Computed values of distance to the site's neighbours and change in volume per atom for point defects in crystals that contain silicon

This table holds calculated distance to the site's neighbours and change in volume per atom for 16 point defects in crystals that contain silicon. I ran the calculations in the unnamed plane-wave code at the r2SCAN level.

```
crystal	crystal structure	defect	mean distance to neighbours (Å)	change in volume (%)
PtSi	Pnma	Bi-doped, cell of 32 atoms	2.95	5.09
ZnSiP2	I-42d	25% Sn	2.48	4.71
CoSi2	fluorite	Ge-doped, cell of 24 atoms	2.52	3.68
Si3N4	P31c	Pt-doped, cell of 28 atoms	2.00	2.95
Nb4SiC3	P6_3/mmc	12.5% Hf	2.24	1.27
SiGe3	R3m	Sb-doped, cell of 64 atoms	2.63	1.21
Si3Ge5	P3m1	Bi-doped, cell of 72 atoms	2.67	1.15
ZrSiO4	I4_1/amd	Cr-doped, cell of 48 atoms	1.74	1.05
CoNi3Si4	R3	12.5% Al	2.57	0.89
SiGe2Sn	P-4m2	As-doped, cell of 32 atoms	2.58	0.75
SiGeO4	Cmmm	Al-doped, −1.5% biaxial strain in the (001) plane, cell of 48 atoms	1.87	0.54
BaPtSi3	I4mm	Rb-doped, cell of 25 atoms	3.37	-0.28
Si7Ge3	Imm2	16.7% As	2.45	-0.39
SrPt2Si	P6_222	Ca-doped, cell of 36 atoms	3.50	-0.54
HfMoSi2C4	P3m1	Fe-doped, cell of 32 atoms	1.86	-1.86
Si5Ge5Pb2	P3m1	Ga-doped, cell of 36 atoms	2.35	-2.22
```

The distance to the site's neighbours and the change in volume per atom do not appear to be related in any clear way here. No crystal here has a change in volume per atom above that of Bi-doped PtSi (5.09 %) or below that of Ga-doped Si5Ge5Pb2 (−2.22 %). The change in volume per atom of ZnSiP2 with 25% Sn is 4.71 % and that of Si7Ge3 with 16.7% As is −0.39 %, although the distance to the site's neighbours of the two hardly differs (2.48 Å and 2.45 Å).